# Tellurium-doped crystals that contain antimony: change in volume per atom, distance to the site's neighbours and substitution energy

Each of the 11 tellurium-doped crystals that contain antimony in the table was calculated with PBEsol in VASP, and the table gives the resulting change in volume per atom, distance to the site's neighbours and substitution energy.

\begin{tabular}{lrrrrr}
\hline
crystal & crystal structure & defect & change in volume (\%) & mean distance to neighbours (Å) & substitution energy (eV) \\
\hline
SbSeBr & Pnma & Te-doped, cell of 24 atoms & -0.2 & 2.992 & 1.86 \\
CaCuSb & P6\_3/mmc & Te-doped, cell of 24 atoms & -0.1 & 2.595 & 0.07 \\
Na2Mg2SbAs & Pmma & Te-doped, cell of 24 atoms & 0.5 & 3.187 & 0.10 \\
Cs2AgSbCl6 & Fm-3m & Te-doped, cell of 30 atoms & 0.6 & 2.735 & 2.63 \\
Al2In4Sb5P & P3m1 & Te-doped, cell of 36 atoms & 0.8 & 2.854 & 0.02 \\
AlGaInSb3 & Pmm2 & Te-doped, cell of 24 atoms & 1.2 & 2.760 & 0.31 \\
In3Sb2P & P3m1 & Te-doped, cell of 24 atoms & 1.3 & 2.904 & -0.09 \\
Al2SbAs & P-4m2 & Te-doped, cell of 32 atoms & 1.4 & 2.751 & 0.88 \\
SrAg4SbAs & R3m & Te-doped, cell of 28 atoms & 1.6 & 2.866 & -0.05 \\
Ga2SbP & P-4m2 & Te-doped, cell of 32 atoms & 3.2 & 2.754 & 0.53 \\
AlIn2SbP2 & P3m1 & Te-doped, cell of 24 atoms & 3.3 & 2.824 & 0.81 \\
\hline
\end{tabular}

In change in volume per atom, the table spans from Te-doped SbSeBr, at -0.2 %, up to Te-doped AlIn2SbP2, at 3.3 %. No clear connection between distance to the site's neighbours and change in volume per atom can be seen among these crystals. For Te-doped AlGaInSb3 and Te-doped Ga2SbP, the distance to the site's neighbours is nearly equal (2.760 Å against 2.754 Å), whereas the change in volume per atom differs markedly (1.2 % against 3.2 %). Each defect is treated as neutral, and its energy is taken for atoms exchanged with the pure elements.